The table below lists the ionisation energy and electron affinity of 10 sheets that contain sulfur. I calculated all values with HSE06@PBE in GPAW 26.7.0. Before these calculations, I had relaxed the crystal structures with r2SCAN+D3(BJ).

| crystal | form | ionisation energy (eV) | electron affinity (eV) |
|---|---|---|---|
| WSeS | 3 layers | 5.157 | 3.48 |
| WMoSe2S2 | 3 layers | 5.259 | 3.74 |
| WMo3S8 | 2 layers | 5.569 | 3.83 |
| NbS2Br2 | 2 layers | 5.887 | 3.42 |
| Ga2SeS | single layer | 6.428 | 3.36 |
| ZrS3 | 2 layers | 6.492 | 4.34 |
| Sn2SeS3 | single layer | 6.758 | 4.91 |
| ZrHfS4 | 2 layers | 6.949 | 4.79 |
| ZrHfSn2S8 | 2 layers | 7.191 | 5.00 |
| SnS2 | 5 layers | 7.298 | 4.95 |

The highest ionisation energy in the table belongs to SnS2, at 7.298 eV, and the lowest to WSeS, at 5.157 eV. The ionisation energy and the electron affinity largely move in step: the higher the one, the larger the other, as a rule. The rule does not hold for Ga2SeS compared with WMoSe2S2. Its ionisation energy is higher (6.428 eV versus 5.259 eV), but its electron affinity is smaller (3.36 eV versus 3.74 eV). Ga2SeS and ZrS3 have almost the same ionisation energy, 6.428 eV and 6.492 eV, but clearly different electron affinities: 3.36 eV and 4.34 eV.